### Calculated maximum atomic spin moment and maximum gap near the Fermi level of point defects in crystals that contain oxygen

We calculated the maximum atomic spin moment and maximum gap near the Fermi level of 13 point defects in crystals that contain oxygen with OFR2, using VASP, and collected the results in the table. The structures used here come from an earlier relaxation with r2SCAN, a different method.

| crystal | crystal structure | defect | max. spin moment of an atom (μB) | max. gap near the Fermi level (eV) |
|---|---|---|---|---|
| LaNbO4 | I4_1/a | Hf-doped, cell of 48 atoms | 0.10 | 4.07 |
| ScTaO4 | P2/c | 25% Hf | 0.12 | 4.06 |
| YAlO3 | Pnma | Sn-doped, cell of 40 atoms | 0.38 | 3.86 |
| TaInO4 | P2/c | 25% Zn | 0.10 | 3.71 |
| Ba2ZrO4 | I4/mmm | Sc-doped, cell of 35 atoms | 0.14 | 3.31 |
| YVO4 | I4_1/amd | Ge-doped, cell of 36 atoms | 0.16 | 2.94 |
| ScVO4 | I4_1/amd | Hf-doped, cell of 48 atoms | 0.10 | 2.74 |
| SrTiO3 | I4/mcm | Mn-doped, cell of 40 atoms | 2.61 | 1.64 |
| Zr3TiO8 | P-43m | Bi-doped, cell of 48 atoms | 0.20 | 1.49 |
| BaZrO3 | cubic perovskite | As-doped, cell of 40 atoms | 0.32 | 1.27 |
| PbTiO3 | P4mm | As-doped, cell of 30 atoms | 0.26 | 0.81 |
| LiLa2FeO6 | R-3 | Ba-doped, cell of 40 atoms | 2.29 | 0.73 |
| ZnSnO3 | R3c | Ag-doped, cell of 40 atoms | 0.39 | 0.41 |

Where the maximum gap near the Fermi level is larger, the maximum atomic spin moment is usually smaller. An exception is Sn-doped YAlO3: its maximum gap near the Fermi level is larger than that of Hf-doped ScVO4 (3.86 eV against 2.74 eV), yet its maximum atomic spin moment is larger (0.38 μB against 0.10 μB).